Calculated maximum gap near the Fermi level and substitution energy of antimony-doped crystals that contain carbon

For each of 7 antimony-doped crystals that contain carbon, the table gives maximum gap near the Fermi level and substitution energy. The values come from calculations with r2SCAN, carried out in GPAW.

| crystal | crystal structure | defect | max. gap near the Fermi level (eV) | substitution energy (eV) |
|---|---|---|---|---|
| Si5Ge2SnC4 | R3 | Sb-doped, cell of 24 atoms | 0.39 | 1.8 |
| GeC | R3m | Sb-doped, cell of 30 atoms | 2.17 | 3.4 |
| C | diamond | Sb-doped, cell of 32 atoms | 3.71 | 14.8 |
| GeSiC2 | P-4m2 | Sb-doped, cell of 32 atoms | 1.68 | 3.0 |
| Al4C3 | R-3m | Sb-doped, cell of 63 atoms | 1.10 | 6.5 |
| GeCS4 | I-4 | Sb-doped, cell of 30 atoms | 0.96 | 1.6 |
| SnC7 | P-43m | Sb-doped, cell of 32 atoms | 1.06 | 1.3 |

- Where the substitution energy is higher, the maximum gap near the Fermi level is mostly larger as well.
- Against the trend, Sb-doped Si5Ge2SnC4, although its substitution energy (1.8 eV) is higher than that of Sb-doped SnC7 (1.3 eV), has a maximum gap near the Fermi level of 0.39 eV, which is smaller than the 1.06 eV of Sb-doped SnC7.
- Across the table, the substitution energy ranges from 1.3 eV for Sb-doped SnC7 to 14.8 eV for Sb-doped C.
- Mean substitution energy: 2.5 eV for the 4 crystals that contain germanium, 7.5 eV for the rest.

Defect energies are for neutral defects, with atoms exchanged with the pure elements.